Band gaps of crystals that contain oxygen

What follows are calculated band gaps for 9 crystals that contain oxygen. I did the calculations in VASP at the HLE16 level. The structures themselves come from an earlier relaxation with r2SCAN. The mean atomic mass I list is simply worked out from the formula of each crystal.

| crystal | mean atomic mass (u) | band gap (eV) |
|---|---|---|
| Sc2TiSnO7 (Cm) | 33.5 | 4.04 |
| Sc2GeSnO7 (Cm) | 35.7 | 4.24 |
| Ca2ZnWO6 (I4/m) | 42.5 | 3.17 |
| BiVO4 (I4_1/a) | 54.0 | 2.19 |
| CuPbAsO4 (P-1) | 58.5 | 2.80 |
| PbTiO3 (P4mm) | 60.6 | 1.86 |
| Ta2O5 (C2/c) | 63.1 | 2.98 |
| HfO2 (Pbcn) | 70.2 | 4.77 |
| HfO2 (Pca2_1) | 70.2 | 4.48 |

As far as I can tell, knowing the band gap of a crystal in this set tells you little about its mean atomic mass. I get the largest band gap for HfO2 (Pbcn) (4.77 eV) and the smallest band gap for PbTiO3 (1.86 eV).